# Density, volume per atom and band gap for a set of crystals that contain sodium

The following table gives calculated values for 9 crystals that contain sodium: the density, volume per atom and band gap, obtained with vdW-DF-C09 in SIESTA.

| crystal | density (g/cm³) | volume per atom (Å³) | band gap (eV) |
|---|---|---|---|
| NaAg3I4 (P-43m) | 4.871 | 36.40 | 1.92 |
| Na2La2SbCl5 (I4/mmm) | 3.183 | 32.49 | 0.00 |
| NaBrF6 (R-3) | 3.481 | 12.93 | 3.29 |
| Na2CuF4 (P2_1/c) | 3.610 | 12.19 | 0.52 |
| NaCl (rock salt) | 2.198 | 22.08 | 5.23 |
| NaTaO3 (cubic perovskite) | 6.779 | 12.34 | 2.17 |
| BaNa2SiTe4 (I-42m) | 4.425 | 33.86 | 1.03 |
| NaClO3 (P2_1/m) | 2.632 | 13.43 | 4.55 |
| Na2PdF4 (P2_1/c) | 3.924 | 13.81 | 0.95 |

Sorting the crystals by band gap leaves the volume per atom without any clear order, so the two appear unrelated in this set.